Crystals of space group R-3c: formation energy, volume per atom, band gap and lattice parameter c

For 9 crystals of space group R-3c we calculated the formation energy, volume per atom, band gap and lattice parameter c with PBEsol+D3, using SIESTA. The results are collected in the table below.

```
crystal  formation energy (eV/atom)  volume per atom (Å³)  band gap (eV)  c (Å)
Al2O3                       -3.1812                  8.54           6.03  12.96
LaAlO3                      -3.5758                 10.70           3.78  13.02
LiBiO3                      -1.2198                 12.16           0.44  14.15
KBiO3                       -1.1590                 15.05           0.17  14.37
In2O3                       -1.6813                 12.85           0.95  14.47
LaAlS3                      -1.7903                 20.03           1.26  15.25
LaAlSe3                     -1.3927                 23.45           0.70  15.90
CaCO3                       -2.3917                 12.00           4.96  16.74
Lu2S3                       -2.1883                 22.68           2.15  17.75
```

Of the crystals considered, LaAlSe3 has the largest volume per atom, at 23.45 Å³, whereas Al2O3, at 8.54 Å³, has the smallest. Crystals with a larger lattice parameter c generally have a larger volume per atom as well. CaCO3 and KBiO3 depart from this pattern: with 16.74 Å against 14.37 Å, CaCO3 has the larger lattice parameter c, yet its volume per atom of 12.00 Å³ is smaller than the 15.05 Å³ found for KBiO3. Crystals that contain oxygen, of which there are 6, show a mean volume per atom of 11.88 Å³, against 22.05 Å³ for the rest of the table. As is typical for PBEsol+D3, the calculated band gaps tend to fall below the measured values.